For this exercise, 9 crystals that contain gallium were calculated with RPBE+D4 in VASP 6.6.1, and the table gives their densities. The mean atomic mass in the table is simply derived from the formula of each crystal.

```
crystal	density (g/cm³)	mean atomic mass (u)
GaN (rock salt)	7.50	41.9
GaN (zinc blende)	6.20	41.9
GaF (CsCl type)	4.25	44.4
GaF (zinc blende)	3.27	44.4
GaP (zinc blende)	4.25	50.3
GaP (wurtzite)	4.26	50.3
ScGa3 (Cu3Au type)	6.47	63.5
GaAs (wurtzite)	5.38	72.3
GaSb (zinc blende)	5.67	95.7
```

If we sort the crystals by mean atomic mass, the density goes up and down without a clear pattern. The density ranges from 3.27 g/cm³ for GaF (zinc blende) up to 7.50 g/cm³ for GaN (rock salt).